This page gives calculated elastic constant C13 and elastic constant C12 for 14 crystals that contain aluminium. The calculations were done in MACE at the MACE-MPA-0+D3(BJ) level. The mean atomic mass is simply derived from the formula, so it does not depend on the calculations.

| crystal | structure | C13 (GPa) | mean atomic mass (u) | C12 (GPa) |
|---|---|---|---|---|
| LiAlCd2Te4 | I-42m | 31 | 96.14 | 28 |
| Al2GaInSb4 | P-42m | 45 | 90.69 | 46 |
| AlGa4P5 | I-4m2 | 69 | 46.07 | 42 |
| LuYAl2O6 | P-3m1 | 148 | 41.38 | 121 |
| Al2SeS | P3m1 | 8 | 41.25 | 32 |
| Al3GaIn2N6 | P31m | 91 | 38.70 | 119 |
| AlGaS3 | R32 | 61 | 38.58 | 83 |
| Y2Sc2AlN5 | R-3m | 88 | 36.47 | 111 |
| ZnAl2SnO6 | P-3m1 | 77 | 33.40 | 126 |
| Sc4AlN5 | R-3m | 97 | 27.68 | 125 |
| Al2CS | P3m1 | 33 | 24.51 | 102 |
| ScAl3O6 | R-3 | 70 | 22.19 | 123 |
| AlNO4 | P3_121 | 55 | 17.50 | 57 |
| AlBN2 | P3m1 | 89 | 16.45 | 149 |

On the whole, the elastic constant C12 and the elastic constant C13 go up together: a higher elastic constant C12 tends to come with a higher elastic constant C13. The trend breaks for Al2CS and AlGa4P5. Al2CS has an elastic constant C12 of 102 GPa and AlGa4P5 one of 42 GPa, yet the elastic constant C13 is 33 GPa for Al2CS and 69 GPa for AlGa4P5, so lower for Al2CS. LuYAl2O6 and ScAl3O6 are a good example that a similar elastic constant C12 does not mean a similar elastic constant C13: 121 GPa and 123 GPa, but 148 GPa and 70 GPa. In terms of elastic constant C12, LiAlCd2Te4 sits at the low end with 28 GPa and AlBN2 at the high end with 149 GPa. If we split the table, the 3 crystals that contain scandium average 120 GPa in elastic constant C12, and the remaining ones 82 GPa.